For 8 crystals of space group P4/nmm, we calculated the mean nearest-neighbour distance, elastic constant C13 and elastic constant C12 with PBEsol, using VASP 6.6.1. The results are collected in the table that follows.

| crystal | mean nearest-neighbour distance (Å) | C13 (GPa) | C12 (GPa) |
|---|---|---|---|
| Na2InH4ClO4 | 1.41 | 25.4 | 25 |
| YClO | 2.49 | 65.7 | 56 |
| YCuAs2 | 2.65 | 66.7 | 62 |
| ZrTiGe | 2.62 | 71.9 | 124 |
| ZrAl2Cu | 2.71 | 72.6 | 74 |
| ZrSiS | 2.59 | 81.8 | 85 |
| TaPd | 2.68 | 178.1 | 241 |
| WMo | 2.72 | 194.8 | 197 |

The largest mean nearest-neighbour distance belongs to WMo (2.72 Å), while Na2InH4ClO4 has the smallest (1.41 Å). Crystals with a higher elastic constant C13 tend to have a larger mean nearest-neighbour distance as well. The tendency does not hold everywhere. Compared with YCuAs2, ZrSiS has a higher elastic constant C13 (81.8 GPa against 66.7 GPa) but a smaller mean nearest-neighbour distance (2.59 Å against 2.65 Å).